For 10 crystals of four elements, the minimum direct gaps were calculated with HSE06+D3(BJ), using VASP. The results are collected in the table that follows. The geometries were not optimised in these calculations but taken from an earlier relaxation with r2SCAN+D3(BJ). Unlike the other columns, the mean atomic mass was not calculated but derived from each formula.

```
crystal	mean atomic mass (u)	minimum direct gap (eV)
H15C14SO (P-1)	7.46	1.549
BaP2H4O4 (Ccce)	24.30	6.736
GaBAsN (Amm2)	42.37	2.664
Na2La2NCl5 (I4/mmm)	51.51	0.542
InBAsN (Amm2)	53.64	1.894
Na2La2AsCl5 (I4/mmm)	57.60	0.527
Na2La2SbCl5 (I4/mmm)	62.28	0.477
TiSn2Se2S4 (C2/m)	63.50	0.937
ZrSn2Se2S4 (C2/m)	68.31	1.244
Na2La2BiCl5 (I4/mmm)	71.00	0.464
```

Among these crystals, BaP2H4O4 has the largest minimum direct gap, at 6.736 eV, and Na2La2BiCl5 the smallest, at 0.464 eV. Crystals with a larger minimum direct gap tend, on the whole, to have a lower mean atomic mass. The tendency does not hold everywhere. For ZrSn2Se2S4, the minimum direct gap is 1.244 eV, above the 0.527 eV of Na2La2AsCl5, but the mean atomic mass of ZrSn2Se2S4, 68.31 u, is higher than that of Na2La2AsCl5, 57.60 u. One more counterexample is found in GaBAsN and H15C14SO. Even though GaBAsN has the larger minimum direct gap of the two (2.664 eV versus 1.549 eV), the mean atomic mass of GaBAsN is higher, at 42.37 u compared with 7.46 u. The 4 crystals that contain sodium have a mean minimum direct gap of 0.503 eV, the others one of 2.504 eV. The minimum direct gap decreases without interruption in the series Na2La2AsCl5 0.527 eV, Na2La2SbCl5 0.477 eV, Na2La2BiCl5 0.464 eV, in which one element descends through its group.